## Density, formation energy and mean nearest-neighbour distance of crystals that contain molybdenum

For 11 crystals that contain molybdenum, this entry gives density, formation energy and mean nearest-neighbour distance as obtained from PET-OMAD-S+D3(BJ) calculations in UPET.

| crystal | density (g/cm³) | formation energy (eV/atom) | mean nearest-neighbour distance (Å) |
|---|---|---|---|
| MoTeSe (P-3m1) | 8.08 | -0.4480 | 2.571 |
| MoTeSe (Pm) | 7.97 | -0.4586 | 2.567 |
| W2MoSi6 (C222) | 9.06 | -0.5725 | 2.530 |
| Mo4Te5S3 (Pm) | 7.47 | -0.5334 | 2.511 |
| WMoSe4 (C2/m) | 8.79 | -0.6371 | 2.505 |
| Mo2Se3S (P-6m2) | 7.07 | -0.7933 | 2.461 |
| Mo2Se3S (P-3m1) | 7.07 | -0.7932 | 2.461 |
| MoSeS (P3m1) | 6.57 | -0.8913 | 2.431 |
| WMoSe2S2 (Cm) | 7.88 | -0.8516 | 2.422 |
| MoSeS (C2/m) | 6.53 | -0.8951 | 2.418 |
| WMoS4 (C2/m) | 6.88 | -1.0615 | 2.382 |

Crystals with a larger mean nearest-neighbour distance tend to have a higher formation energy as well. Against the trend, W2MoSi6 combines a larger mean nearest-neighbour distance than Mo4Te5S3 (2.530 Å versus 2.511 Å) with a lower formation energy (-0.5725 eV/atom versus -0.5334 eV/atom). Between WMoS4, at 2.382 Å, and MoTeSe (P-3m1), at 2.571 Å, lie all other mean nearest-neighbour distances of the table.